**Comparing point defects in crystals that contain carbon by outward shift of the neighbours and maximum shift of a host atom**

This page gives calculated outward shift of the neighbours and maximum shift of a host atom for 9 point defects in crystals that contain carbon. The calculations were done in MACE 0.3.16 at the MACE-MPA-0 level.

| crystal | crystal structure | defect | mean outward shift of neighbours (Å) | max. shift of a host atom (Å) |
|---|---|---|---|---|
| SiGe5C2 | P3m1 | C vacancy (site 2 of 2), cell of 31 atoms | −0.251 | 1.435 |
| LaC2 | I4/mmm | C vacancy, cell of 23 atoms | −0.471 | 0.471 |
| HfSiC2 | P3m1 | Si-on-Hf antisite (site 2 of 3), cell of 36 atoms | −0.207 | 0.425 |
| TiSi4C5 | R3m | Si-on-Ti antisite, cell of 40 atoms | −0.086 | 0.115 |
| TiTaC2 | R-3m | Ti vacancy, cell of 27 atoms | 0.081 | 0.083 |
| SiC | P6_3mc | C vacancy (site 1 of 2), cell of 71 atoms | −0.056 | 0.059 |
| Nb2GaC | P6_3/mmc | C vacancy, cell of 31 atoms | 0.028 | 0.034 |
| Ti2CN | Pmm2 | C-on-N antisite, cell of 32 atoms | 0.011 | 0.022 |
| Hf2InC | P6_3/mmc | In vacancy, cell of 31 atoms | 0.001 | 0.015 |

The largest outward shift of the neighbours in the table belongs to the Ti vacancy in TiTaC2 (0.081 Å), the smallest outward shift of the neighbours to the C vacancy in LaC2 (−0.471 Å). On the whole, the maximum shift of a host atom and the outward shift of the neighbours move in opposite directions: a larger maximum shift of a host atom tends to come with a smaller outward shift of the neighbours. The trend breaks for the Ti vacancy in TiTaC2 and the In vacancy in Hf2InC. The Ti vacancy in TiTaC2 has a maximum shift of a host atom of 0.083 Å and the In vacancy in Hf2InC one of 0.015 Å, yet the outward shift of the neighbours is 0.081 Å for the Ti vacancy in TiTaC2 and 0.001 Å for the In vacancy in Hf2InC, so larger for the Ti vacancy in TiTaC2.